## Computed minimum optical phonon frequency, effective electron mass and isotopically pure lattice thermal conductivity at 300 K of crystals of space group C2/m that contain oxygen

The table below lists the minimum optical phonon frequency, effective electron mass and isotopically pure lattice thermal conductivity at 300 K of 6 crystals of space group C2/m that contain oxygen, all calculated with r2SCAN in the unnamed plane-wave code.

| crystal | min. optical phonon at Γ (cm⁻¹) | electron mass (mₑ) | lattice thermal conductivity at 300 K, single isotopes (W/(m K)) |
|---|---|---|---|
| Ba2Nb2O7 | 56 | 0.578 | 1.9 |
| Lu2Si2O7 | 91 | 0.480 | 10.0 |
| Ga2O3 | 111 | 0.261 | 17.7 |
| GeSn3O8 | 125 | 0.219 | 27.7 |
| Si3SnO8 | 182 | 0.391 | 18.9 |
| Si3GeO8 | 216 | 0.467 | 45.4 |

The minimum optical phonon frequency spans from 56 cm⁻¹ for Ba2Nb2O7 up to 216 cm⁻¹ for Si3GeO8. On the whole, crystals with a higher isotopically pure lattice thermal conductivity at 300 K also have a higher minimum optical phonon frequency, though the pattern is not without exceptions. The tendency does not always hold. For GeSn3O8 the isotopically pure lattice thermal conductivity at 300 K is 27.7 W/(m K), for Si3SnO8 it is 18.9 W/(m K). The minimum optical phonon frequency of GeSn3O8 is 125 cm⁻¹, which is lower than the 182 cm⁻¹ of Si3SnO8. The mean minimum optical phonon frequency is 163 cm⁻¹ for the 3 crystals that contain silicon and 97 cm⁻¹ for all the others.